Calculations with PBE+D3(BJ) in GPAW yielded the gap between filled and empty levels, change in volume per atom and distance to the site's neighbours of 14 selenium-doped crystals, which are listed below.

```
crystal     crystal structure                      defect  gap between filled and empty levels (eV)  change in volume (%)  mean distance to neighbours (Å)
Al2B2AsPN2              P-6m2  Se-doped, cell of 32 atoms                                      0.00                -0.571                             1.93
Ga2CS                     R3m  Se-doped, cell of 28 atoms                                      0.91                 1.094                             2.49
AlP                  wurtzite  Se-doped, cell of 36 atoms                                      0.00                 0.552                             2.51
WMoS4                   P-6m2  Se-doped, cell of 24 atoms                                      0.77                 0.922                             2.53
TiIN                     Pmmn  Se-doped, cell of 24 atoms                                      0.00                -1.448                             2.53
Mo2TeS3                    Cm  Se-doped, cell of 24 atoms                                      0.65                -1.357                             2.53
WMoTe2S2                 P3m1  Se-doped, cell of 24 atoms                                      0.43                 1.065                             2.54
TiPI                     P3m1  Se-doped, cell of 27 atoms                                      0.00                 1.021                             2.55
MoSnS4                  P-6m2  Se-doped, cell of 24 atoms                                      0.08                 0.828                             2.57
HfO2                CdI2 type  Se-doped, cell of 27 atoms                                      3.30                11.771                             2.65
ZrHf2S6                 P-3m1  Se-doped, cell of 36 atoms                                      0.70                 0.597                             2.67
ZrTiI2N2                 Pmm2  Se-doped, cell of 24 atoms                                      0.00                -1.314                             2.72
SbSBr                    Pnma  Se-doped, cell of 24 atoms                                      1.57                 1.097                             2.72
Bi4Te3S3                  R3m  Se-doped, cell of 30 atoms                                      0.30                 0.622                             3.04
```

- For the 3 crystals that contain phosphorus, the mean gap between filled and empty levels amounts to 0.00 eV. The remaining crystals average 0.79 eV.
- Crystals with a larger change in volume per atom tend to have a larger gap between filled and empty levels as well.
- An exception is Se-doped TiPI: its change in volume per atom (1.021 %) is larger than that of Se-doped Mo2TeS3 (-1.357 %), yet its gap between filled and empty levels (0.00 eV) is smaller than that of Se-doped Mo2TeS3 (0.65 eV).